Crystals of space group P4/nmm, calculated volume per atom and maximum atomic spin moment

The table lists volume per atom and maximum atomic spin moment for 18 crystals of space group P4/nmm, calculated with PBE+U in VASP. Mean atomic masses follow from the chemical formulas and are not results of the calculations.

| crystal | volume per atom (Å³) | mean atomic mass (u) | max. spin moment of an atom (μB) |
|---|---|---|---|
| GdCu2Sn2 | 21.00 | 104.4 | 6.94 |
| GdPt2Si2 | 17.65 | 120.7 | 6.92 |
| GdPdRhSi2 | 17.18 | 84.5 | 6.91 |
| EuPd2Bi2 | 26.02 | 156.6 | 6.75 |
| EuPt2Bi2 | 26.32 | 192.0 | 6.75 |
| EuAl2Au2 | 21.29 | 120.0 | 6.72 |
| MnCd2GeO5 | 13.75 | 48.0 | 4.60 |
| NaMn2BiO4 | 16.38 | 50.7 | 4.53 |
| Ba2MnO3F | 16.22 | 56.7 | 3.93 |
| Mg2CrGeO5 | 11.85 | 28.1 | 3.71 |
| Na2MnSiO5 | 11.96 | 23.2 | 3.01 |
| CrAg2GeO5 | 13.57 | 46.7 | 2.74 |
| CdCo2GeO5 | 12.34 | 42.5 | 2.73 |
| CsKNi2F8 | 15.84 | 36.8 | 2.30 |
| LiLuCrO4 | 11.32 | 42.6 | 2.26 |
| Ni3GeO5 | 11.19 | 36.5 | 1.79 |
| CdNi2GeO5 | 12.10 | 42.5 | 1.79 |
| Ca2NiO3F | 12.37 | 29.4 | 1.33 |

Of the crystals listed, GdCu2Sn2 has the largest maximum atomic spin moment (6.94 μB) and Ca2NiO3F the smallest maximum atomic spin moment (1.33 μB). In most cases, the maximum atomic spin moment increases as the volume per atom does. CsKNi2F8 departs from this. Its volume per atom is larger than that of Mg2CrGeO5 (15.84 Å³ against 11.85 Å³), yet its maximum atomic spin moment is smaller (2.30 μB against 3.71 μB). EuPt2Bi2 is a further exception: its volume per atom is larger than that of GdCu2Sn2 (26.32 Å³ against 21.00 Å³), yet its maximum atomic spin moment is smaller (6.75 μB against 6.94 μB). Separating the 3 crystals that contain gadolinium gives a mean maximum atomic spin moment of 6.92 μB for them and 3.66 μB for the rest.